This table covers 15 films with (001) faces. It shows the electron affinity, surface energy, band gap and mean nearest-neighbour distance of each. The values were computed with PBEsol, using GPAW 26.7.0.

```
crystal	crystal structure	film	electron affinity (eV)	surface energy (J/m²)	band gap (eV)	mean nearest-neighbour distance (Å)
BaCl2(001)	Pnma	14.0 Å	1.54	0.28	5.1	3.04
BaBr2(001)	Pnma	9.9 Å	1.96	0.22	4.6	3.18
CsReO4(001)	I4_1/amd	11.0 Å	3.16	0.12	4.3	1.95
BaI2(001)	Pnma	10.6 Å	2.72	0.18	3.9	3.42
MgZr2O5(001)	Cmcm	10.4 Å	1.57	1.63	3.8	1.96
ZrO2(001)	P2_1/c	10.4 Å	3.53	1.54	3.5	2.01
CaMoO4(001)	I4_1/a	8.5 Å	4.06	0.48	3.4	1.87
Al2O3(001)	C2/m	5.5 Å	3.64	1.16	3.0	1.76
TaAlO4(001)	P2/c	7.3 Å	3.70	1.71	3.0	1.87
Mg3Zn2O5(001)	Immm	22.5 Å	2.93	2.17	1.4	2.08
BaSeS3(001)	P2_1/m	6.8 Å	3.73	0.18	1.2	2.39
BaMoS4(001)	I4_1/a	12.2 Å	4.60	0.18	1.1	2.35
PbSe(001)	rock salt	6.2 Å	3.28	0.19	1.1	2.79
CdSnO3(001)	Pnma	5.5 Å	5.37	1.18	1.0	2.06
CdS(001)	rock salt	10.8 Å	4.89	0.38	0.3	2.64
```

The largest electron affinity belongs to CdSnO3(001), with 5.37 eV. The smallest belongs to BaCl2(001), with 1.54 eV. The band gap mostly falls as the electron affinity grows. A few crystals may break this pattern. CaMoO4(001) and PbSe(001) go against this tendency. CaMoO4(001) has the larger electron affinity, 4.06 eV against 3.28 eV. Yet its band gap is larger, 3.4 eV against 1.1 eV. Another exception follows from ZrO2(001) and Mg3Zn2O5(001). For ZrO2(001), the electron affinity is 3.53 eV. For Mg3Zn2O5(001), it is 2.93 eV. So ZrO2(001) has the larger electron affinity. The band gap of ZrO2(001), however, is larger: 3.5 eV against 1.4 eV.